**Table of density and volume per atom for crystals of the CsCl type**

Density and volume per atom, calculated with r2SCAN in GPAW, for 15 crystals of the CsCl type. Values are below. Mean atomic mass was taken from the chemical formula. No calculation involved.

| crystal | density (g/cm³) | mean atomic mass (u) | volume per atom (Å³) |
|---|---|---|---|
| MgSc | 2.46 | 34.63 | 23.35 |
| BePd | 8.54 | 57.72 | 11.22 |
| CoMo | 9.53 | 77.44 | 13.50 |
| InMo | 9.83 | 105.38 | 17.81 |
| OsSi | 14.30 | 109.16 | 12.68 |
| KW | 7.49 | 111.47 | 24.70 |
| ScIr | 11.84 | 118.59 | 16.63 |
| TlCl | 7.08 | 119.91 | 28.12 |
| CaHg | 7.48 | 120.33 | 26.72 |
| LuPd | 11.69 | 140.69 | 19.98 |
| TlBr | 7.42 | 142.14 | 31.82 |
| HfPd | 13.02 | 142.46 | 18.17 |
| SrHg | 7.59 | 144.11 | 31.52 |
| SnPb | 9.37 | 162.95 | 28.88 |
| BaHg | 7.67 | 168.96 | 36.56 |

Crystals with a larger volume per atom mostly have a higher mean atomic mass too. Not without exceptions. One case that does not fit: MgSc against OsSi. The volume per atom of MgSc is larger (23.35 Å³ against 12.68 Å³). Its mean atomic mass is lower (34.63 u against 109.16 u). TlCl and HfPd are another exception. TlCl has the larger volume per atom (28.12 Å³ against 18.17 Å³), but its mean atomic mass is lower (119.91 u against 142.46 u). The 3 crystals that contain mercury average 31.60 Å³ in volume per atom. The others average 20.57 Å³. The volume per atom of BaHg is the largest here, 36.56 Å³. That of BePd is the smallest, 11.22 Å³. One element changes down a group: CaHg 26.72 Å³, SrHg 31.52 Å³, BaHg 36.56 Å³. Volume per atom rises at each step.